**Crystals that contain oxygen and their calculated effective electron mass and volume per atom**

The table below lists the effective electron mass and volume per atom of 14 crystals that contain oxygen, as calculated with optB88-vdW in CP2K 2026.2. The mean atomic mass is not a calculated result. It follows directly from the chemical formula.

\begin{tabular}{lrrr}
\hline
crystal & mean atomic mass (u) & electron mass (mₑ) & volume per atom (Å³) \\
\hline
BiBrO (P4/nmm) & 102 & 0.36 & 21.972 \\
WO2 (P6\_3/mmc) & 72 & 0.56 & 11.441 \\
HfO2 (Pbcn) & 70 & 1.03 & 12.073 \\
ZrHf3O8 (Amm2) & 63 & 0.96 & 11.074 \\
PbTiO3 (I4/m) & 61 & 1.06 & 15.066 \\
SnO2 (Fd-3m) & 50 & 0.24 & 29.488 \\
ZrO2 (I4\_1/amd) & 41 & 0.63 & 14.634 \\
ZrO2 (Pbcn) & 41 & 1.65 & 12.501 \\
Ge3SnO8 (P2) & 39 & 0.17 & 10.289 \\
GeO2 (I4\_1/amd) & 35 & 0.24 & 10.964 \\
Si2SnO6 (C222) & 30 & 0.62 & 16.184 \\
Ti3GeO8 (P3m1) & 29 & 1.36 & 23.875 \\
TiO2 (P4\_2/nmc) & 27 & 0.75 & 10.030 \\
Si2GeO6 (C222) & 25 & 0.54 & 14.680 \\
\hline
\end{tabular}

Looking at the effective electron mass column, ZrO2 (Pbcn) stands at the top with 1.65 mₑ, whereas Ge3SnO8, at 0.17 mₑ, has the smallest effective electron mass of the table. No clear connection between the volume per atom and the effective electron mass can be seen in these results.